Calculations with PBE in the unnamed code gave the minimum optical phonon frequency and lattice parameter a of 6 crystals of space group P6_3/mcm, which are collected in the table. The mean atomic mass requires no calculation of the kind described here. It is fixed by the formula.

```
crystal   mean atomic mass (u)  min. optical phonon at Γ (cm⁻¹)   a (Å)
La5In3                     130                              −79  9.6471
La5Sb3                     132                               49  9.5633
Zr5CuPb3                   127                               39  8.7842
Y5Si3Ge                     67                               52  8.7600
Y5Si3B                      60                              −34  8.5514
Ba6GaN5                     80                               24  7.0852
```

- A larger lattice parameter a mostly goes together with a higher mean atomic mass in this table.
- Compared with La5Sb3, La5In3 has a larger lattice parameter a, 9.6471 Å against 9.5633 Å. Its mean atomic mass, however, is lower: 130 u against 132 u.
- Among these crystals the lattice parameter a is largest for La5In3 (9.6471 Å) and smallest for Ba6GaN5 (7.0852 Å).

The phonon frequencies are listed below. Where a value is negative, the frequency is imaginary, which means the structure is not stable in this form.